Using UPET with PET-OMat-S, we computed shear modulus and mean nearest-neighbour distance for 19 crystals of space group R-3m. The values follow.

```
crystal     shear modulus (GPa)  mean nearest-neighbour distance (Å)
GaAuO2                       55                               2.0480
Hf3Sn3N8                     80                               2.1355
ZrTi2WC4                    179                               2.2029
Ta5W2C7                     168                               2.2092
Sc3In2N5                    103                               2.2873
ErNbC2                      145                               2.3155
Y2ScInN4                     97                               2.3653
CoPdSe2                      26                               2.3740
Fe2Co4AgSi                   77                               2.3925
CoNiGe4                      33                               2.4440
Ni4Pt                        94                               2.4897
Ni2Cu5                       64                               2.5152
FeMo3                        75                               2.6741
GdMg2Pt9                     26                               2.7556
Cu4GeTe5                     24                               2.7666
La2AlPt3                     33                               2.8478
GaAuTe2                      25                               2.9176
Sb                           20                               2.9502
Sn5Te4Se                     20                               3.1523
```

With almost equal mean nearest-neighbour distances of 2.3653 Å and 2.3740 Å, Y2ScInN4 and CoPdSe2 still differ clearly in shear modulus: 97 GPa against 26 GPa. Broadly, a crystal with a larger mean nearest-neighbour distance has a lower shear modulus. An exception: Y2ScInN4 has the larger mean nearest-neighbour distance (2.3653 Å against 2.0480 Å for GaAuO2) but a higher shear modulus (97 GPa against 55 GPa). Averaged over the 3 crystals that contain carbon, the shear modulus is 164 GPa. For the rest it is 53 GPa.